Table of calculated volume per atom and net spin moment per atom: crystals of three elements

We calculate the volume per atom and net spin moment per atom of 11 crystals of three elements with PBE+U, using VASP, and collect the values in the table below. The formula alone fixes the mean atomic mass, so this column is not a calculated result.

```
crystal              volume per atom (Å³)  net moment per atom (μB)  mean atomic mass (u)
Eu2Ga3Ir (P6_3/mmc)                 20.90                     2.384                117.55
GdFe4Sb12 (Im-3)                    22.70                     0.354                108.34
Eu5Br8Cl2 (P4/n)                    31.60                     2.333                 98.00
NiI3O9 (P3)                         15.09                     0.076                 44.88
Gd5Tl3Co (P6_3/mcm)                 27.84                     4.139                162.04
VZnF5 (C2/c)                        13.28                     0.286                 30.19
FeAu2F8 (P2_1/c)                    15.86                     0.364                 54.71
EuNiGe (P2_1/c)                     21.28                     2.343                 94.43
Na4FeF7 (F-43m)                     17.35                     0.417                 23.40
Cr2SeO5 (C2/m)                      14.72                     0.000                 32.87
VCo6O8 (R-3m)                       10.40                     0.067                 35.50
```

- A larger volume per atom tends to go with a larger net spin moment per atom in this table.
- GdFe4Sb12 departs from this tendency: its volume per atom is larger than that of Eu2Ga3Ir (22.70 Å³ against 20.90 Å³), yet its net spin moment per atom is smaller (0.354 μB against 2.384 μB).
- Gd5Tl3Co has the largest net spin moment per atom in the table, at 4.139 μB, and Cr2SeO5 the smallest, at 0.000 μB.